# Crystals of space group Pm that contain phosphorus and their calculated band gap and lattice parameter b

The band gap and lattice parameter b given below for 8 crystals of space group Pm that contain phosphorus come from calculations with WC in SIESTA. The mean atomic mass listed in the table is taken from the formula rather than from the calculations.

```
crystal        band gap (eV)  mean atomic mass (u)   b (Å)
Al4AsP3                1.646                 34.47  3.9149
Al2Ga2AsP3             1.258                 45.16  3.9123
Ga4AsP3                1.070                 55.84  3.8981
Al2Ga2As3P             1.012                 56.14  3.9911
AlGaIn2P4              1.220                 56.28  4.0243
Al2GaInSbAsP2          0.242                 62.14  4.1160
In4AsP3                0.383                 78.39  4.2075
Sb4P3I3                0.000                 96.07  3.9638
```

The largest lattice parameter b in the table belongs to In4AsP3, at 4.2075 Å, while Ga4AsP3 has the smallest, at 3.8981 Å. There is a general tendency for the mean atomic mass to be higher where the lattice parameter b is larger. A counterexample is Al4AsP3, whose lattice parameter b (3.9149 Å) is larger than that of Ga4AsP3 (3.8981 Å) but whose mean atomic mass (34.47 u) is lower than the value for Ga4AsP3 (55.84 u). AlGaIn2P4 likewise breaks the pattern when set beside Sb4P3I3. With 4.0243 Å, its lattice parameter b is larger than the 3.9638 Å of Sb4P3I3, but its mean atomic mass (56.28 u) is lower than that of Sb4P3I3 (96.07 u).